For 7 crystals of space group Fm-3m, the band gap, volume per atom and density were calculated with PBE+U, using VASP, and are summarised in the table.

```
crystal,band gap (eV),volume per atom (Å³),density (g/cm³)
ZrTiPb2O6,2.5,13.610,7.9
CaMoPb2O6,1.9,14.636,7.3
Zn6WO8,0.0,10.826,7.2
CaTa2O6,2.1,13.850,6.6
Ba2ZrTiO6,2.6,14.163,6.0
ZrTiSn2O6,1.8,13.485,5.8
CaSb2O6,0.0,13.578,5.2
```

Crystals with a larger band gap tend to have a larger volume per atom as well, though not without exceptions. One departure from this is found for ZrTiPb2O6 compared with CaMoPb2O6. The band gap is larger for ZrTiPb2O6 (2.5 eV against 1.9 eV), but the volume per atom is smaller (13.610 Å³ against 14.636 Å³). For CaMoPb2O6, a volume per atom of 14.636 Å³ is obtained, the largest in the table. The smallest, 10.826 Å³, is obtained for Zn6WO8.